LAMMPS calculations at the Stillinger-Weber level provide the volume per atom and transverse speed of sound listed here for 12 crystals of space group P3m1.

| crystal | volume per atom (Å³) | transverse speed of sound (km/s) |
|---|---|---|
| ZnCd5SeS5 | 24.41 | 2.849 |
| Cd4SeS3 | 25.53 | 2.759 |
| Zn5CdTeS5 | 22.03 | 2.651 |
| Zn4SeS3 | 20.60 | 2.543 |
| Cd8TeSe4S3 | 27.30 | 2.441 |
| Cd3HgSeS3 | 25.59 | 2.428 |
| Cd3HgTe2S2 | 29.07 | 1.963 |
| CdHgTeS | 28.99 | 1.751 |
| Cd4HgTe5 | 33.93 | 1.723 |
| Hg4SeS3 | 25.83 | 1.700 |
| CdHg2Te2Se | 31.87 | 1.539 |
| Hg6TeSe3S2 | 27.87 | 1.502 |

Transverse speed of sound ranges from 1.502 km/s for Hg6TeSe3S2 to 2.849 km/s for ZnCd5SeS5. Where the volume per atom is larger, the transverse speed of sound tends to be lower.

Against the tendency, Cd3HgTe2S2 has a larger volume per atom than Hg4SeS3 (29.07 Å³ against 25.83 Å³) and still a transverse speed of sound that is higher, 1.963 km/s against 1.700 km/s. A further exception is Cd4HgTe5: its volume per atom of 33.93 Å³ is larger than the 27.87 Å³ of Hg6TeSe3S2, yet its transverse speed of sound, 1.723 km/s, is higher than that of Hg6TeSe3S2 (1.502 km/s). Down the group, with all else equal, the transverse speed of sound shows no steady trend: Zn4SeS3 2.543 km/s, Cd4SeS3 2.759 km/s, Hg4SeS3 1.700 km/s.